The table lists the net spin moment per atom and mean nearest-neighbour distance of 6 single layers, calculated with PBEsol in CP2K.

\begin{tabular}{lrr}
\hline
crystal & net moment per atom (μB) & mean nearest-neighbour distance (Å) \\
\hline
MnAsS3 & 0.405 & 2.328 \\
CuF2 & 0.333 & 1.920 \\
VSeS & 0.294 & 2.384 \\
VS2 & 0.292 & 2.331 \\
VPtSn2S8 & 0.083 & 2.395 \\
ReSeS & 0.000 & 2.436 \\
\hline
\end{tabular}

In general, a larger mean nearest-neighbour distance goes with a smaller net spin moment per atom in this table. MnAsS3 is an exception to this: its mean nearest-neighbour distance is larger than that of CuF2 (2.328 Å against 1.920 Å), yet its net spin moment per atom is larger (0.405 μB against 0.333 μB). At 2.436 Å, the mean nearest-neighbour distance of ReSeS is the largest in the set. The mean nearest-neighbour distance of CuF2, 1.920 Å, is the smallest.